A table of crystals of three elements and their band gaps

Here are 6 crystals of three elements with their band gaps. None of these numbers were measured. They come from optB88-vdW+U calculations run in VASP 6.6.1. The crystal structures were relaxed beforehand with a different method, PBE+D3(BJ). Unlike the other values, the mean atomic mass is fixed by the formula alone.

| crystal | mean atomic mass (u) | band gap (eV) |
|---|---|---|
| CdPbI4 (P3m1) | 138 | 1.8 |
| ZnPbI4 (P3m1) | 130 | 1.4 |
| HgPbI4 (P3m1) | 153 | 1.1 |
| ZnSnO2 (Pm) | 54 | 0.3 |
| InCuTe2 (P-4m2) | 108 | 0.0 |
| CuSnO2 (P4mm) | 54 | 0.0 |

Take the series ZnPbI4 1.4 eV, CdPbI4 1.8 eV, HgPbI4 1.1 eV. One element goes down its group, but the band gap follows no steady direction. There is a clear trend. A larger band gap tends to come with a higher mean atomic mass. A few crystals may break it. The tendency does not hold for ZnSnO2 and InCuTe2. With 0.3 eV against 0.0 eV, ZnSnO2 has the larger band gap, but with 54 u against 108 u, its mean atomic mass is lower. On average, the band gap is 1.4 eV for the 3 crystals that contain lead, and 0.1 eV for the others.